Crystals of space group I4_1md: band gaps

In this exercise we work with 9 crystals of space group I4_1md, whose band gaps were computed at the LDA level in SIESTA. The crystal structures used here had previously been relaxed with PBE. The mean atomic mass is not a calculated result: it follows directly from the formula.

```
crystal  mean atomic mass (u)  band gap (eV)
HfSiO4                     45            3.0
SiGeO4                     27            2.4
TaAlO4                     45            2.3
SnSiO4                     35            1.9
TiSiO4                     23            1.4
TaN                        97            0.5
GeSnO4                     43            0.4
NbN                        53            0.3
VMnN                       40            0.0
```

Of all entries, HfSiO4 shows the largest band gap (3.0 eV), while VMnN shows the smallest (0.0 eV). No clear connection between band gap and mean atomic mass can be read from these values. Among the crystals, 6 contain oxygen. Their mean band gap is 1.9 eV, while that of the others is 0.3 eV.